This table records the calculated longitudinal speed of sound, shear modulus and elastic constant C33 for 15 crystals that contain lanthanum. All calculations were done with MACE-MPA-0+D3(BJ) in MACE.

```
crystal    structure  longitudinal speed of sound (km/s)  shear modulus (GPa)  C33 (GPa)
LaTaSi2O8      I-4m2                               7.008                   73     422.01
La2AlGaO6        R-3                               6.755                   93     346.67
NaLaHf2O6     P4/mmm                               6.175                   80     343.50
NaLaZr2O6     P4/mmm                               7.143                   69     335.14
LaTi2AgO6     P4/mmm                               7.149                   85     327.60
KLaSn2O6      P4/mmm                               6.598                   86     299.46
LaScAl2O6      P-3m1                               7.170                   63     268.14
La2ZnO4       I4/mmm                               5.659                   60     267.10
KLaAu4O8         I-4                               3.895                   35     228.76
CsLaAu4O8        I-4                               3.936                   33     227.98
BaLaGaO4        I4mm                               5.548                   59     211.52
NaLaAu4O8        I-4                               3.719                   35     206.99
LaIn2SbO6      P-3m1                               5.385                   47     169.24
LaIn2PO6       P-3m1                               5.539                   39     156.92
LaYS3           P3m1                               4.546                   18      64.89
```

In this set, the elastic constant C33 was highest for LaTaSi2O8, with 422.01 GPa, and lowest for LaYS3, with 64.89 GPa. Crystals with a higher shear modulus mostly had a higher elastic constant C33 as well. KLaSn2O6 did not follow this tendency. Its shear modulus was higher than that of LaTaSi2O8 (86 GPa against 73 GPa), yet its elastic constant C33 was lower, at 299.46 GPa against 422.01 GPa. LaIn2SbO6 and CsLaAu4O8 were a further exception: LaIn2SbO6 had the higher shear modulus of the two (47 GPa against 33 GPa), yet its elastic constant C33 was lower than that of CsLaAu4O8 (169.24 GPa against 227.98 GPa). We did not determine whether every crystal in the list can be made. Some of them exist only on paper, and calculations of this kind do not decide the question.